Table of effective electron mass, minimum direct gap, effective hole mass and volume per atom for crystals of space group C2/m

All values in the table were calculated with PBE in the unnamed plane-wave code and give the effective electron mass, minimum direct gap, effective hole mass and volume per atom of 7 crystals of space group C2/m.

| crystal | electron mass (mₑ) | minimum direct gap (eV) | hole mass (mₑ) | volume per atom (Å³) |
|---|---|---|---|---|
| KZr2BiO6 | 1.33 | 3.17 | 0.7 | 18.724 |
| AlGa2N3 | 0.23 | 0.74 | 0.7 | 9.306 |
| Sc3Al2N5 | 0.34 | 1.56 | 0.4 | 10.393 |
| Pb2SO5 | 0.59 | 3.25 | 2.0 | 16.642 |
| Zn6GeO7 | 0.33 | 1.57 | 1.1 | 10.663 |
| NaBiO2 | 0.51 | 1.64 | 4.7 | 18.074 |
| Y2Sc3GaN6 | 0.29 | 1.37 | 0.4 | 12.367 |

KZr2BiO6 has the largest volume per atom in the table (18.724 Å³), and AlGa2N3 has the smallest volume per atom (9.306 Å³). A larger volume per atom mostly goes with a larger effective electron mass. Y2Sc3GaN6 runs against this tendency: its volume per atom is larger than that of Sc3Al2N5 (12.367 Å³ vs. 10.393 Å³), but its effective electron mass is smaller (0.29 mₑ vs. 0.34 mₑ). Crystals that contain oxygen (4 in the table) average 16.026 Å³ in volume per atom, the others 10.689 Å³.